Computed band gap and electron affinity across films that contain selenium

So far, 11 films that contain selenium have been calculated with PBE in SIESTA, and their band gap and electron affinity are listed in the table.

```
crystal            crystal structure                     film  band gap (eV)  electron affinity (eV)
Pb2SeS(100)                     Pmmn                    8.6 Å            1.3                    3.35
Cd4Se3S(010)                      Cm                    4.3 Å            2.4                    3.58
Cd6TeSe2S3(10-10)               P31m                    6.5 Å            2.0                    3.70
Zn2SeS(11-20)                    R3m                    7.9 Å            2.3                    3.73
AlAgSe2(110)                   I-42d                    8.5 Å            1.8                    3.82
GeSe2(100)                      Fdd2                    9.8 Å            1.2                    4.09
Hf5Se2O8(001)                      –  13 Å, Se at the surface            2.1                    4.16
GaCuSeS(11-20)                  P3m1                    5.9 Å            0.8                    4.27
CuSbSe2(010)                    Pnma                    8.1 Å            0.5                    4.51
GaInSe3(11-20)                   R3c                   10.2 Å            0.6                    5.25
TiSnSe4(110)                    Imma                    8.0 Å            0.2                    5.48
```

Among these crystals, Cd4Se3S(010) has the largest band gap (2.4 eV) and TiSnSe4(110) the smallest (0.2 eV). With some exceptions, the crystals whose electron affinity is larger show a smaller band gap. Against this trend, Zn2SeS(11-20) has a larger electron affinity than Pb2SeS(100) (3.73 eV and 3.35 eV), but its band gap of 2.3 eV is larger than the 1.3 eV of Pb2SeS(100). Hf5Se2O8(001) and AlAgSe2(110) also go against the tendency. Although the electron affinity of Hf5Se2O8(001) is larger (4.16 eV against 3.82 eV), its band gap of 2.1 eV is larger than the 1.8 eV found for AlAgSe2(110). The electron affinity of GeSe2(100) (4.09 eV) is close to that of Hf5Se2O8(001) (4.16 eV), but the band gap is not: 1.2 eV compared with 2.1 eV.